### Computed net spin moment per atom, density of states near the Fermi level and degree of spin polarisation near the Fermi level in crystals of space group Pnnm

For this exercise I calculated the net spin moment per atom, density of states near the Fermi level and degree of spin polarisation near the Fermi level of 7 crystals of space group Pnnm with PBE, running CP2K, and collected the results in the table below. Unlike the other columns, the mean atomic mass needs no calculation beyond the formula.

| crystal | mean atomic mass (u) | net moment per atom (μB) | DOS within 0.2 eV of the Fermi level (states/eV per atom) | degree of spin polarisation (%) |
|---|---|---|---|---|
| VS2 | 38.4 | 0.129 | 0.80 | 27 |
| FeSb2 | 99.8 | 0.341 | 0.70 | 71 |
| Ag3Ir | 129.0 | 0.133 | 0.55 | 11 |
| CoTe2 | 104.7 | 0.281 | 0.54 | 12 |
| VSe2 | 69.6 | 0.364 | 0.39 | 55 |
| CrSb2 | 98.5 | 0.995 | 0.34 | 18 |
| CrGeTe2 | 95.0 | 1.000 | 0.26 | 98 |

On the whole, net spin moment per atom falls as density of states near the Fermi level rises in this table, though not in every case. Among the exceptions I count FeSb2 and Ag3Ir. Here the crystal with the higher density of states near the Fermi level, FeSb2 (0.70 states/eV per atom against 0.55 states/eV per atom), has the larger net spin moment per atom (0.341 μB against 0.133 μB).